Distance to the site's neighbours and change in volume per atom of point defects in crystals that contain scandium

GPAW was used to calculate distance to the site's neighbours and change in volume per atom at the PBEsol level for 11 point defects in crystals that contain scandium, and the table reports the values obtained.

| crystal | crystal structure | defect | mean distance to neighbours (Å) | change in volume (%) |
|---|---|---|---|---|
| ScZrGa2Ge2 | Amm2 | Hf-doped, cell of 36 atoms | 2.9463 | 0.0 |
| ScHF2 | P4/mmm | 12.5% O | 1.9211 | -0.7 |
| ScTa2AlO8 | Imm2 | Nb-doped, cell of 36 atoms | 1.9907 | -0.1 |
| ScN | I4/mmm | 25% Sr, +1.6% biaxial strain in the (001) plane | 2.3601 | 7.0 |
| ScTaO4 | Pc | 12.5% N | 2.1955 | 0.9 |
| ScTi3N4 | Cmmm | 25% C | 2.1394 | 1.7 |
| ScCuTeO | Pmm2 | 25% Ca | 2.1769 | 4.0 |
| Sc2Ge3Te3Se3 | C2/m | S-doped, cell of 33 atoms | 2.7757 | -0.7 |
| MgScGe2 | Amm2 | 14.3% Na | 2.9491 | 1.6 |
| ScTaC2 | R-3m | W-doped, cell of 28 atoms | 2.1785 | -0.8 |
| ScNi2 | cubic Laves | 25% Hf | 2.8544 | 0.2 |

From these data, no systematic connection between change in volume per atom and distance to the site's neighbours can be stated. Change in volume per atom ranges from -0.8 % for W-doped ScTaC2 to 7.0 % for ScN with 25% Sr.